For 7 films with (111) faces, we calculated the mean nearest-neighbour distance, work function and surface energy with PBEsol as implemented in VASP.

| crystal | crystal structure | film | mean nearest-neighbour distance (Å) | work function (eV) | surface energy (J/m²) |
|---|---|---|---|---|---|
| LiAl3(111) | Cu3Au type | 9.3 Å | 2.8029 | 4.1 | 0.891 |
| HfIr3(111) | Cu3Au type | 4.5 Å | 2.6593 | 4.6 | 2.683 |
| Cd3Ni(111) | Cu3Au type | 9.5 Å | 2.7448 | 4.4 | 0.728 |
| W(111) | bcc | 5.5 Å | 2.5398 | 4.3 | 3.894 |
| TaRu3(111) | Cu3Au type | 8.9 Å | 2.6211 | 4.8 | 2.636 |
| Ir3Mo(111) | Cu3Au type | 11.1 Å | 2.6508 | 5.4 | 2.632 |
| LuGa3(111) | Cu3Au type | 7.2 Å | 2.8443 | 4.2 | 1.155 |

The surface energy mostly decreases as the mean nearest-neighbour distance increases, so a larger mean nearest-neighbour distance usually means a lower surface energy. The tendency does not hold for LuGa3(111) and Cd3Ni(111). Although LuGa3(111) has a larger mean nearest-neighbour distance, 2.8443 Å compared with 2.7448 Å, its surface energy of 1.155 J/m² is higher than the 0.728 J/m² of Cd3Ni(111). The largest mean nearest-neighbour distance in the table belongs to LuGa3(111), at 2.8443 Å, and the smallest mean nearest-neighbour distance to W(111), at 2.5398 Å.